The density of states near the Fermi level and maximum atomic spin moment shown here for 9 point defects in crystals that contain cobalt come from PBE calculations run in SIESTA 5.4.2. Relaxation of the structures had been done with PBEsol in advance.

| crystal | crystal structure | defect | DOS within 0.4 eV of the Fermi level (states/eV per atom) | max. spin moment of an atom (μB) |
|---|---|---|---|---|
| HfCo4Mo | F-43m | Co-on-Mo antisite, cell of 24 atoms | 1.52 | 1.53 |
| Co7Cu3 | Amm2 | 14.3% Ni | 0.90 | 1.62 |
| ZrTiCoSi2 | I-4m2 | 20% Ta | 0.81 | 0.83 |
| Al2CoCu3 | R-3m | 16.7% Pt | 0.72 | 0.81 |
| TiCo2Sn | Heusler | 25% Ni | 0.68 | 1.13 |
| Ti2MnCo | Heusler | W-doped, cell of 32 atoms | 0.60 | 0.39 |
| Al4CoRu | R-3m | Co-on-Al antisite (10-fold site), cell of 24 atoms | 0.58 | 1.29 |
| Al5Co2Ni2Ir | R3m | 20% Sn | 0.57 | 0.00 |
| Al4Co2NiAg | Pmmm | 12.5% Au | 0.47 | 0.61 |

The largest maximum atomic spin moment in the table belongs to Co7Cu3 with 14.3% Ni (1.62 μB), the smallest to Al5Co2Ni2Ir with 20% Sn (0.00 μB). Maximum atomic spin moment and density of states near the Fermi level tend to rise together here: a higher density of states near the Fermi level mostly comes with a larger maximum atomic spin moment. Al2CoCu3 with 16.7% Pt and the Co-on-Al antisite in Al4CoRu go against this tendency. The density of states near the Fermi level of Al2CoCu3 with 16.7% Pt is higher (0.72 states/eV per atom against 0.58 states/eV per atom), but its maximum atomic spin moment is smaller (0.81 μB against 1.29 μB). The Co-on-Al antisite in Al4CoRu and Al5Co2Ni2Ir with 20% Sn have nearly the same density of states near the Fermi level (0.58 states/eV per atom and 0.57 states/eV per atom) but clearly different maximum atomic spin moment, 1.29 μB against 0.00 μB.